The following table contains the Grüneisen parameter, mean nearest-neighbour distance, Debye temperature and formation energy of 6 crystals of space group P-4m2 that contain phosphorus. None of the values are measured. They were obtained from calculations with PET-OMAD-S in UPET.

```
crystal	Grüneisen parameter at 300 K	mean nearest-neighbour distance (Å)	elastic Debye temperature (K)	formation energy (eV/atom)
GaBP2	0.8	2.0992	569.97	-0.2197
AlIn3P4	0.6	2.4822	319.91	-0.2839
Ga3InP4	0.7	2.3847	354.92	-0.3373
B2PN	0.8	1.7306	1223.71	-0.3818
AlGa3P4	0.6	2.3575	419.42	-0.4425
Al2AsP	0.5	2.3991	422.01	-0.4942
```

A larger mean nearest-neighbour distance usually goes together with a smaller Grüneisen parameter in this table. The comparison of AlIn3P4 with Al2AsP runs against this pattern. Although AlIn3P4 has a larger mean nearest-neighbour distance (2.4822 Å versus 2.3991 Å), its Grüneisen parameter of 0.6 is larger than that of Al2AsP (0.5). Averaged over the 3 crystals that contain aluminium, the Grüneisen parameter is 0.6. For the remaining crystals the mean is 0.8.